Table of mean nearest-neighbour distance, Young's modulus and maximum zone-centre phonon frequency without LO shift for crystals that contain tin

We now look at 14 crystals that contain tin. Their mean nearest-neighbour distance, Young's modulus and maximum zone-centre phonon frequency without LO shift, as given below, come from PET-OMat-S calculations carried out in UPET 0.3.1. Unlike the other columns, the mean atomic mass needs no calculation of the crystal. The formula fixes it.

| crystal | structure | mean nearest-neighbour distance (Å) | mean atomic mass (u) | Young's modulus (GPa) | max. phonon at Γ, no LO shift (cm⁻¹) |
|---|---|---|---|---|---|
| CdAuSn2 | P-3m1 | 2.87 | 136.70 | 28.67 | 142 |
| Sn2PbTe2Se | P3m1 | 3.09 | 129.80 | 35.34 | 137 |
| BaLi2SnSe4 | I-42m | 2.68 | 73.23 | 37.43 | 286 |
| NiAg5Sn2 | Pm | 2.83 | 104.43 | 38.19 | 158 |
| Na2CdSnSe4 | C2/m | 2.82 | 74.12 | 47.75 | 195 |
| Cu3Pd3Sn2 | R3m | 2.65 | 93.41 | 51.20 | 195 |
| Ge3SnPb2 | I-4m2 | 2.75 | 125.17 | 55.33 | 199 |
| Cd2Sn2TeSe3 | Pmmm | 2.95 | 103.34 | 59.87 | 128 |
| Ge3SnTe4 | R-3m | 3.03 | 105.88 | 65.69 | 158 |
| Ni3Sn2PCl | R3m | 2.33 | 68.56 | 74.43 | 412 |
| MgCo6Sn6 | P6/mmm | 2.65 | 83.86 | 131.33 | 269 |
| Si14GeSn | P-42m | 2.39 | 36.53 | 135.61 | 487 |
| Sn6C5 | C2/m | 2.37 | 70.21 | 152.97 | 467 |
| Mn2SiSn | P-6m2 | 2.50 | 64.17 | 189.35 | 356 |

There is a general tendency for the Young's modulus to be lower in crystals whose mean atomic mass is higher. Compare Ge3SnTe4 with BaLi2SnSe4. Although the mean atomic mass of Ge3SnTe4 (105.88 u) is higher than that of BaLi2SnSe4 (73.23 u), the Young's modulus of Ge3SnTe4 (65.69 GPa) is higher than that of BaLi2SnSe4 (37.43 GPa). A similar case involves Cd2Sn2TeSe3 and Na2CdSnSe4. Comparing the two, Cd2Sn2TeSe3 has the higher mean atomic mass at 103.34 u, whereas Na2CdSnSe4 has 74.12 u. Even so, the Young's modulus of Cd2Sn2TeSe3 is higher than that of Na2CdSnSe4, 59.87 GPa against 47.75 GPa.